For a first look at crystals of space group Immm, the table shows the densities of states near the Fermi level of 10 of them, as calculated with PBEsol in VASP 6.6.1. The crystal structures themselves come from an earlier relaxation with PBE, a separate method. One column is different from the rest: the mean atomic mass follows from the formula and is not a calculated result.

```json
[
  {"crystal": "MnFeCo2", "mean atomic mass (u)": 57.2, "DOS within 0.2 eV of the Fermi level (states/eV per atom)": 1.04},
  {"crystal": "Zr2TiC3", "mean atomic mass (u)": 44.4, "DOS within 0.2 eV of the Fermi level (states/eV per atom)": 0.16},
  {"crystal": "Zr3CN2", "mean atomic mass (u)": 52.3, "DOS within 0.2 eV of the Fermi level (states/eV per atom)": 0.29},
  {"crystal": "HfTi4N5", "mean atomic mass (u)": 44.0, "DOS within 0.2 eV of the Fermi level (states/eV per atom)": 0.42},
  {"crystal": "VNi2", "mean atomic mass (u)": 56.1, "DOS within 0.2 eV of the Fermi level (states/eV per atom)": 0.90},
  {"crystal": "TiVGe2", "mean atomic mass (u)": 61.0, "DOS within 0.2 eV of the Fermi level (states/eV per atom)": 0.62},
  {"crystal": "ZrTi2N3", "mean atomic mass (u)": 38.2, "DOS within 0.2 eV of the Fermi level (states/eV per atom)": 0.42},
  {"crystal": "Sc3NiC4", "mean atomic mass (u)": 30.2, "DOS within 0.2 eV of the Fermi level (states/eV per atom)": 0.30},
  {"crystal": "Nb3CN2", "mean atomic mass (u)": 53.1, "DOS within 0.2 eV of the Fermi level (states/eV per atom)": 0.43},
  {"crystal": "Sc3FeC4", "mean atomic mass (u)": 29.8, "DOS within 0.2 eV of the Fermi level (states/eV per atom)": 0.39}
]
```

There is a tendency here: a higher mean atomic mass usually goes along with a higher density of states near the Fermi level. Here is one case that does not fit: the mean atomic mass is 44.4 u for Zr2TiC3 and 29.8 u for Sc3FeC4, while the density of states near the Fermi level is 0.16 states/eV per atom for Zr2TiC3 and 0.39 states/eV per atom for Sc3FeC4, so Zr2TiC3 has the lower density of states near the Fermi level of the two. The crystals that contain carbon, 5 in all, have a mean density of states near the Fermi level of 0.31 states/eV per atom, while the other crystals have a mean of 0.68 states/eV per atom. The highest density of states near the Fermi level belongs to MnFeCo2 (1.04 states/eV per atom), and the lowest to Zr2TiC3 (0.16 states/eV per atom).